Formation energy, band gap and density of crystals that contain oxygen

The table lists the formation energy, band gap and density of 19 crystals that contain oxygen. All values were calculated with PBEsol in the unnamed code.

```
crystal     structure  formation energy (eV/atom)  band gap (eV)  density (g/cm³)
HfMoO5           C2/m                     -2.5847           1.93              6.0
NaMgPO3          Cmcm                     -1.6585           0.00              2.7
CaTi2PbO6        Pmm2                     -2.7966           2.37              5.8
BaSrHfTiO6     P4/mmm                     -3.3094           2.42              6.9
SrLaFe2O6         R32                     -2.3236           0.00              6.6
TiSi3O8         P-3m1                     -2.8499           3.23              1.9
La3MgO          Pm-3m                     -1.2383           0.00              5.9
VSiO4          I4_1md                     -2.5547           0.33              4.5
ZrSO           P4/nmm                     -2.6263           0.59              5.7
MgZnCd2O4        Pmmm                     -1.4485           0.00              6.8
Al2O3            Pbcn                     -3.0127           5.50              4.0
Ir3SiO8          Immm                     -1.2816           0.00             10.2
La2NbVO8          I-4                     -3.1234           3.15              5.6
Co2O3            R-3c                     -1.1414           0.44              6.6
BeO          P4_2/mnm                     -2.7975           7.09              2.9
YSc3O6         Pmn2_1                     -3.4733           2.45              4.9
Si3GeO8            C2                     -2.5461           4.76              2.7
TiNb2RuO8        C222                     -2.3664           0.00              5.6
SrCaRu2O6      P4/mmm                     -1.8046           0.00              6.0
```

The band gap and the formation energy tend to move in opposite directions. A larger band gap mostly goes with a lower formation energy. The tendency does not hold for Co2O3 and SrLaFe2O6. The band gap of Co2O3 is larger (0.44 eV, against 0.00 eV for SrLaFe2O6). Its formation energy is higher (-1.1414 eV/atom, against -2.3236 eV/atom). The trend likewise fails for BeO and YSc3O6. With 7.09 eV, BeO has a larger band gap than YSc3O6 at 2.45 eV. But BeO has a higher formation energy: -2.7975 eV/atom against -3.4733 eV/atom. Among the crystals, 3 contain magnesium. On average, their formation energy is -1.4484 eV/atom. The remaining crystals average -2.5370 eV/atom.